### Notes on films with (11-20) faces that contain phosphorus: ionisation energy and electron affinity

The table below covers 13 films with (11-20) faces that contain phosphorus. Its columns give the ionisation energy and electron affinity. None of these values was measured. They come from PBE calculations in CP2K. We did not relax the structures with the same method. That step was done with PBEsol.

```
crystal	crystal structure	film	ionisation energy (eV)	electron affinity (eV)
K4HgP2(11-20)	R-3m	14.0 Å	2.76	2.2
ScInPN(11-20)	R3m	3.8 Å	5.40	3.5
In2SbP(11-20)	R3m	4.4 Å	5.07	3.6
CaCuP(11-20)	P6_3/mmc	6.0 Å	4.16	3.6
AlInAsP(11-20)	R3m	4.1 Å	5.68	3.8
In3AsPN(11-20)	P3m1	4.0 Å	5.43	3.8
In2AsP(11-20)	R3m	8.5 Å	5.12	4.0
Al2AsP(11-20)	R3m	7.9 Å	5.68	4.4
InBP2(11-20)	R3m	7.3 Å	5.05	4.4
Al2PN(11-20)	R3m	5.2 Å	5.31	4.5
AlBP2(11-20)	P3m1	3.5 Å	5.70	4.5
GaInSbP(11-20)	R3m	6.4 Å	4.83	4.5
B2PN(11-20)	R3m	7.2 Å	5.03	4.8
```

- The highest ionisation energy belongs to AlBP2(11-20) (5.70 eV). The lowest ionisation energy belongs to K4HgP2(11-20) (2.76 eV).
- In this table, the ionisation energy and the electron affinity show no clear relation.
- In2SbP(11-20) and B2PN(11-20) have nearly the same ionisation energy, 5.07 eV and 5.03 eV. Their electron affinity differs clearly: 3.6 eV against 4.8 eV.
- The mean ionisation energy is 5.59 eV for the 4 crystals that contain aluminium. It is 4.76 eV for all the others.